## Calculated density, volume per atom and formation energy of crystals of space group Imm2

Below are 12 crystals of space group Imm2 with their density, volume per atom and formation energy, each calculated in SIESTA using PBE. Volumes from PBE tend to run slightly above measured values. Densities therefore come out slightly low.

```
crystal      density (g/cm³)  volume per atom (Å³)  formation energy (eV/atom)
TaNbAsP                9.311                 16.93                      -0.779
CrCoCu                 8.622                 11.20                       0.209
Al2CoNi2               6.389                 11.97                      -0.255
Al4In4Bi7As            6.136                 35.60                       0.007
In3Sb2P                5.151                 33.26                      -0.138
Ga3Sb2P                4.954                 27.02                      -0.216
Al4In4BiAs7            4.834                 27.92                      -0.294
MoSi2C3                4.519                 11.52                       0.236
Si4Ge3C3               3.894                 15.62                       0.656
Al2SbAs2P              3.748                 26.33                      -0.158
TiSnP2N6               3.741                 13.87                      -0.478
Al3Sb2P                3.647                 26.97                      -0.291
```

The table shows no consistent connection between formation energy and volume per atom. Down one group, the volume per atom rises at each step: Al3Sb2P 26.97 Å³, Ga3Sb2P 27.02 Å³, In3Sb2P 33.26 Å³. The mean volume per atom is 32.26 Å³ for the 3 crystals that contain indium and 17.94 Å³ for all others.